Crystals of space group Pm-3m: maximum atomic spin moment and degree of spin polarisation near the Fermi level

In this section we look at 10 crystals of space group Pm-3m, whose maximum atomic spin moment and degree of spin polarisation near the Fermi level were calculated with r2SCAN in VASP 6.6.1 and are given in the table below. The column for the mean atomic mass requires no calculation, as it is given by the formula of each crystal.

| crystal | mean atomic mass (u) | max. spin moment of an atom (μB) | degree of spin polarisation (%) |
|---|---|---|---|
| Gd3InN | 120.12 | 6.929 | 50.82 |
| Co3HgC | 77.88 | 1.686 | 55.38 |
| ZnFe3C | 48.99 | 2.429 | 61.78 |
| Fe3NiN | 48.05 | 2.745 | 71.79 |
| V3CdN | 55.85 | 1.200 | 22.85 |
| PrB6 | 29.40 | 2.101 | 90.75 |
| EuB6 | 30.97 | 6.432 | 92.72 |
| Co3PbN | 79.60 | 1.384 | 48.49 |
| Ni4N | 49.76 | 0.812 | 69.50 |
| InFe3C | 58.87 | 2.378 | 66.10 |

In the table, EuB6 has the highest degree of spin polarisation near the Fermi level and V3CdN the lowest, with values of 92.72 % and 22.85 % respectively. On the whole, crystals with a higher mean atomic mass tend to have a lower degree of spin polarisation near the Fermi level, although the trend is not without exceptions. The tendency does not hold for Gd3InN and V3CdN. With a higher mean atomic mass (120.12 u against 55.85 u), Gd3InN still has a higher degree of spin polarisation near the Fermi level (50.82 % against 22.85 %).